Here are 8 films with (11-20) faces with their electron affinity, ionisation energy and minimum direct gap, calculated with r2SCAN using GPAW.

| crystal | crystal structure | film | electron affinity (eV) | ionisation energy (eV) | minimum direct gap (eV) |
|---|---|---|---|---|---|
| B3SbAs2(11-20) | P3m1 | 7.0 Å | 4.634 | 5.231 | 0.944 |
| MgCdTe2(11-20) | P3m1 | 4.6 Å | 3.017 | 6.072 | 3.054 |
| InP(11-20) | wurtzite | 10.4 Å | 3.873 | 5.524 | 1.654 |
| SiSn(11-20) | wurtzite | 8.4 Å, H-capped | 3.138 | 4.905 | 2.028 |
| ZnCdTeSe(11-20) | R3m | 6.4 Å | 3.736 | 5.684 | 1.948 |
| Al2O3(11-20) | R3m | 7.5 Å | 2.940 | 6.960 | 4.155 |
| AlInSbP(11-20) | P3m1 | 8.5 Å | 3.760 | 5.378 | 1.618 |
| ZnHgSeS(11-20) | R3m | 4.0 Å | 3.855 | 6.019 | 2.164 |

The highest ionisation energy belongs to Al2O3(11-20) (6.960 eV), while SiSn(11-20) has the lowest (4.905 eV). Crystals with a higher ionisation energy mostly have a larger minimum direct gap as well, though not in every case. Against this, InP(11-20) has a higher ionisation energy than SiSn(11-20) (5.524 eV against 4.905 eV), while its minimum direct gap is smaller: 1.654 eV against 2.028 eV.